Heat capacity at 300 K, lattice thermal conductivity at 300 K, maximum zone-centre phonon frequency without LO shift and Grüneisen parameter of crystals that contain cobalt

For 6 crystals that contain cobalt, heat capacity at 300 K, lattice thermal conductivity at 300 K, maximum zone-centre phonon frequency without LO shift and Grüneisen parameter were calculated with PBEsol in VASP, and the table gives the results.

```
crystal,isobaric heat capacity at 300 K (J/(K·mol of atoms)),lattice thermal conductivity at 300 K (W/(m K)),"max. phonon at Γ, no LO shift (cm⁻¹)",Grüneisen parameter at 300 K
ZrCoBi (half-Heusler),23.85,17.4,222.6,1.68
ZrCoAs (half-Heusler),23.18,22.3,258.1,1.61
ZrCoSb (half-Heusler),23.48,23.8,238.5,1.60
TiCoSb (half-Heusler),22.99,24.7,264.0,1.57
NaCoO2 (R-3m),18.87,35.1,576.7,1.37
CoAgO2 (P6_3/mmc),18.77,61.2,644.1,1.31
```

The order by lattice thermal conductivity at 300 K is the order by Grüneisen parameter reversed, without exception.